The following table gives calculated values for the maximum atomic spin moments of 13 crystals that contain chromium. The calculations were carried out in VASP with r2SCAN. Before these calculations were made, the structures were relaxed with PBE+U. The mean atomic mass is included for comparison. It is fixed by the formula and is not a computed result.

| crystal | structure | mean atomic mass (u) | max. spin moment of an atom (μB) |
|---|---|---|---|
| CsNaCrF6 | Imma | 36 | 2.00 |
| Ba4CrW2O12 | R-3m | 61 | 2.19 |
| MgCr3O7 | R-3 | 27 | 2.24 |
| Li2Cr3NiO8 | R-3m | 25 | 2.33 |
| CaCr2Si2O8 | P-3c1 | 25 | 2.80 |
| SrCrBO4 | Ccc2 | 31 | 2.91 |
| Cr2SnO5 | Cmc2_1 | 38 | 2.91 |
| Mg2CrNO6 | Cmcm | 21 | 2.92 |
| CaCr2SnO6 | C2 | 36 | 2.93 |
| Cr7PbO12 | R-3 | 38 | 2.97 |
| Zn4CrAlO7 | P6_3/mmc | 35 | 2.98 |
| MnCr2Al3O9 | P2_1 | 26 | 3.66 |
| Cr2Bi2O7 | Fd-3m | 58 | 3.69 |

The maximum atomic spin moment ranges from 2.00 μB for CsNaCrF6 to 3.69 μB for Cr2Bi2O7. For the crystals listed, mean atomic mass and maximum atomic spin moment appear to be unrelated.